## Table of maximum atomic spin moment and band gap for crystals that contain oxygen

For each of 9 crystals that contain oxygen, the table gives maximum atomic spin moment and band gap. The values come from calculations with r2SCAN, carried out in the unnamed code.

| crystal | max. spin moment of an atom (μB) | band gap (eV) |
|---|---|---|
| GdLu4Y3O12 (Pm) | 6.91 | 4.3 |
| GdGaO3 (C2/m) | 6.90 | 3.6 |
| La3Eu3Ga2O10 (Fmm2) | 6.62 | 0.3 |
| Ba3Nb2MnO9 (P-3m1) | 4.17 | 1.1 |
| NbFeO4 (P2/c) | 3.89 | 1.4 |
| TiNbCr2O8 (Cmmm) | 2.10 | 0.0 |
| LaCoO3 (R-3c) | 1.78 | 0.0 |
| Ba2RuSnO6 (Fm-3m) | 1.15 | 0.0 |
| Ti3TaO8 (P2/m) | 0.28 | 0.0 |

The table shows a tendency for the band gap to be larger in crystals whose maximum atomic spin moment is larger. Against the trend, La3Eu3Ga2O10, although its maximum atomic spin moment (6.62 μB) is larger than that of NbFeO4 (3.89 μB), has a band gap of 0.3 eV, which is smaller than the 1.4 eV of NbFeO4.